### Comparison of minimum direct gap and mean nearest-neighbour distance across crystals with the rock-salt structure

The table below lists the minimum direct gap and mean nearest-neighbour distance of 11 crystals with the rock-salt structure, as calculated with optB88-vdW in SIESTA. The column of mean atomic masses was derived from the formulas, not from the calculations.

| crystal | minimum direct gap (eV) | mean atomic mass (u) | mean nearest-neighbour distance (Å) |
|---|---|---|---|
| BaSe | 2.57 | 108 | 3.320 |
| SrTe | 2.83 | 108 | 3.343 |
| GeTe | 0.51 | 100 | 3.054 |
| SrSe | 3.11 | 83 | 3.138 |
| KI | 4.13 | 83 | 3.489 |
| CaSe | 3.21 | 60 | 2.968 |
| KBr | 4.57 | 60 | 3.274 |
| KCl | 5.28 | 37 | 3.124 |
| KF | 6.26 | 29 | 2.649 |
| KH | 3.48 | 20 | 2.810 |
| BN | 5.76 | 12 | 1.764 |

A tendency can be seen in the table: where the mean nearest-neighbour distance is larger, the mean atomic mass is usually higher too. Exceptions do occur. For KBr, a mean nearest-neighbour distance of 3.274 Å is found together with a mean atomic mass of 60 u, and for GeTe, a mean nearest-neighbour distance of 3.054 Å together with a mean atomic mass of 100 u. Thus KBr has the larger mean nearest-neighbour distance, but its mean atomic mass is lower. A second departure from the trend is seen for KI and BaSe. Here the larger mean nearest-neighbour distance is held by KI, at 3.489 Å as opposed to 3.320 Å, whereas its mean atomic mass of 83 u is lower than the value of 108 u calculated for BaSe. The crystals BaSe and KBr have nearly the same mean nearest-neighbour distance (3.320 Å and 3.274 Å), yet their values of mean atomic mass differ clearly: 108 u against 60 u. The mean nearest-neighbour distance ranges from 1.764 Å for BN to 3.489 Å for KI. If one element is taken down its group as in CaSe 2.968 Å, SrSe 3.138 Å, BaSe 3.320 Å, each step is accompanied by a rise in mean nearest-neighbour distance.